VASP 6.6.1 calculations at the PBEsol level provide the change in volume per atom, gap between filled and empty levels and maximum atomic spin moment listed here for 6 point defects in crystals that contain carbon.

<table>
<tr><th>crystal</th><th>crystal structure</th><th>defect</th><th>change in volume (%)</th><th>gap between filled and empty levels (eV)</th><th>max. spin moment of an atom (μB)</th></tr>
<tr><td>SiC</td><td>wurtzite</td><td>25% Sb, −0.75% biaxial strain in the (0001) plane</td><td>14.171</td><td>0.000</td><td>0.313</td></tr>
<tr><td>SnC3O8</td><td>C2</td><td>Ga-doped, cell of 24 atoms</td><td>7.507</td><td>0.398</td><td>0.295</td></tr>
<tr><td>MnCO3</td><td>R-3c</td><td>Ga-doped, cell of 40 atoms</td><td>0.914</td><td>0.114</td><td>4.455</td></tr>
<tr><td>NiCO3</td><td>R-3c</td><td>Zn-doped, cell of 40 atoms</td><td>0.879</td><td>1.433</td><td>1.529</td></tr>
<tr><td>ZrSiC2</td><td>P6_3mc</td><td>25% Sc, +1% biaxial strain in the (0001) plane</td><td>0.201</td><td>0.000</td><td>0.306</td></tr>
<tr><td>K2PtC2</td><td>P-3m1</td><td>Co-doped, cell of 30 atoms</td><td>-0.497</td><td>0.000</td><td>1.051</td></tr>
</table>

There is no clear link between gap between filled and empty levels and change in volume per atom among these crystals. Gap between filled and empty levels averages 0.648 eV among the 3 crystals that contain oxygen and 0.000 eV among the others.